Formation energy, lattice parameter a and minimum direct gap of crystals of space group P-6m2 that contain selenium

The table lists the formation energy, lattice parameter a and minimum direct gap of 9 crystals of space group P-6m2 that contain selenium. All values were calculated with rVV10 in the unnamed code.

```
crystal    formation energy (eV/atom)   a (Å)  minimum direct gap (eV)
WSeS                          -0.6673  3.2794                      0.8
MoSeS                         -0.7697  3.2827                      0.7
W3MoSe8                       -0.4933  3.3527                      1.1
WMoSe4                        -0.5269  3.3540                      1.2
MoSe2                         -0.5839  3.3545                      1.3
WMo3Se8                       -0.5604  3.3547                      1.2
WMoTe2Se2                     -0.2887  3.4679                      0.7
MoTeSe                        -0.3588  3.4739                      0.5
ZnSnSe2                       -0.3802  4.0456                      0.4
```

Of all entries, ZnSnSe2 had the largest lattice parameter a, at 4.0456 Å, and WSeS the smallest, at 3.2794 Å. A larger lattice parameter a tended to go with a higher formation energy in this table. An example that did not follow was MoSe2 against W3MoSe8. The lattice parameter a was 3.3545 Å for MoSe2 and 3.3527 Å for W3MoSe8, yet the formation energy of MoSe2 (-0.5839 eV/atom) was lower than that of W3MoSe8 (-0.4933 eV/atom).